# A table of distance to the site's neighbours and change in volume per atom for point defects in crystals that contain caesium

What follows is a table of 11 point defects in crystals that contain caesium together with their distance to the site's neighbours and change in volume per atom. The values are not measured but calculated, using PET-OMat-S as implemented in UPET 0.3.1.

```
crystal	crystal structure	defect	mean distance to neighbours (Å)	change in volume (%)
CsI3	Pnma	25% Ba	3.8406	-2.9
Cs2SnSe3	C2/m	8.33% Sr	3.4588	-2.5
CsF	rock salt	Rb-doped, cell of 32 atoms	2.9634	-1.1
CsRb3ICl3	Pm-3m	Se-doped, cell of 32 atoms	3.3345	-1.1
Cs2Rb2PCl	R-3m	Se-doped, cell of 24 atoms	3.6551	-0.5
Cs2PtC2	P-3m1	Ir-doped, cell of 30 atoms	1.9753	0.1
Cs2LiLuCl6	Fm-3m	Sb-doped, cell of 40 atoms	2.6704	1.0
Cs3K2AgSb2	R-3m	Cd-doped, cell of 32 atoms	2.7213	1.4
CsMn2P2	I4/mmm	25% Cu	2.3634	2.2
CsAlO2	Fd-3m	Hg-doped, cell of 32 atoms	2.1997	4.0
Cs2InAgCl6	Fm-3m	16.7% Se	2.6128	4.2
```

The largest change in volume per atom in the table belongs to Cs2InAgCl6 with 16.7% Se and the smallest to CsI3 with 25% Ba, the two values being 4.2 % and -2.9 %. The distance to the site's neighbours and the change in volume per atom tend to run in opposite directions: where the distance to the site's neighbours is larger, the change in volume per atom is mostly smaller. A departure from this tendency is seen for Cs2InAgCl6 with 16.7% Se and Ir-doped Cs2PtC2. Of the two, Cs2InAgCl6 with 16.7% Se has the larger distance to the site's neighbours, 2.6128 Å compared with 1.9753 Å, whereas its change in volume per atom, 4.2 %, is larger than the 0.1 % of Ir-doped Cs2PtC2.